**Band gaps of crystals of space group C2/c from calculation**

The table lists the band gaps of 18 crystals of space group C2/c, calculated with LDA in GPAW. Prior to these calculations, the structures were relaxed with PBEsol. Unlike the other columns, the mean atomic mass is derived from the formula rather than calculated. Whether each of these crystals can be synthesised is not established by such calculations. Some of them exist only on paper.

```
crystal    band gap (eV)  mean atomic mass (u)
PdSb2              0.000                116.65
Pt4B3              0.000                116.11
Cu6Sn5             0.000                 88.62
Hg2P3Cl            0.982                 88.26
ZrHf3N4            0.000                 85.34
InAuS3             0.363                 81.59
Hf2CrN3            0.000                 75.17
Ni5Ge3             0.000                 63.92
Ta2O5              3.041                 63.13
LiAuO2             1.185                 58.98
In2O3              1.147                 55.53
SbO2               2.092                 51.25
MoP4               0.000                 43.97
LiTaGeO5           3.740                 42.56
Nb2O5              2.559                 37.97
KNaTiO3            3.623                 26.33
CaZnSi2O6          4.124                 25.76
NaMgBO3            3.638                 17.68
```

Crystals that contain oxygen, 9 in number, have a mean band gap of 2.794 eV, whereas the others have one of 0.149 eV. Where the band gap is larger, the mean atomic mass is usually lower. Hg2P3Cl departs from this trend. Its band gap is larger than that of MoP4 (0.982 eV against 0.000 eV), yet its mean atomic mass is higher (88.26 u against 43.97 u).